The densities of states near the Fermi level of 12 crystals of space group P2_13 in this table come from r2SCAN calculations in VASP. Atomic positions and cells were first relaxed with PBEsol. Mean atomic masses come from the formulas, not from the calculations.

```
crystal  DOS within 0.2 eV of the Fermi level (states/eV per atom)  mean atomic mass (u)
GaPt                                                          0.20                 132.4
PtSi                                                          0.18                 111.6
MgPt                                                          0.36                 109.7
GaPd                                                          0.26                  88.1
PdSi                                                          0.29                  67.3
AlPd                                                          0.25                  66.7
NiGe                                                          0.35                  65.7
FeGe                                                          0.76                  64.2
MnGe                                                          0.41                  63.8
MnGa                                                          0.51                  62.3
CrGe                                                          0.73                  62.3
NiSi                                                          0.31                  43.4
```

A lower density of states near the Fermi level is mostly found in crystals whose mean atomic mass is higher. An exception: FeGe has a higher mean atomic mass than NiSi (64.2 u against 43.4 u), while its density of states near the Fermi level is higher (0.76 states/eV per atom against 0.31 states/eV per atom).